The table below lists the density, Poisson's ratio, transverse speed of sound and estimated Vickers hardness of 7 crystals of space group Cm that contain arsenic, calculated with PBEsol in VASP.

| crystal | density (g/cm³) | Poisson's ratio | transverse speed of sound (km/s) | estimated Vickers hardness (GPa) |
|---|---|---|---|---|
| AlGaIn2As4 | 5.107 | 0.279 | 2.530 | 4.97 |
| Al2Ga3Sb4As | 4.965 | 0.259 | 2.535 | 4.83 |
| AlIn2As2P | 4.777 | 0.285 | 2.607 | 4.90 |
| AlGa2As3 | 4.755 | 0.252 | 2.969 | 6.33 |
| Al4As3P | 3.389 | 0.278 | 3.411 | 5.95 |
| AlGa2AsP2 | 3.992 | 0.253 | 3.448 | 7.16 |
| Al6AsP5 | 2.599 | 0.275 | 4.145 | 6.75 |

On the whole, the density is lower where the transverse speed of sound is higher. AlGa2AsP2 and Al4As3P go against this tendency. The transverse speed of sound is higher for AlGa2AsP2 (3.448 km/s) than for Al4As3P (3.411 km/s), whereas the density of AlGa2AsP2, 3.992 g/cm³, is higher than that of Al4As3P, 3.389 g/cm³. For the 4 crystals that contain phosphorus, the mean density comes to 3.689 g/cm³. For all other crystals it is 4.942 g/cm³. The highest density here is that of AlGaIn2As4, 5.107 g/cm³, and the lowest is found for Al6AsP5, 2.599 g/cm³. Whether all of these crystals can be made is not something this type of calculation can answer, and some exist only on paper.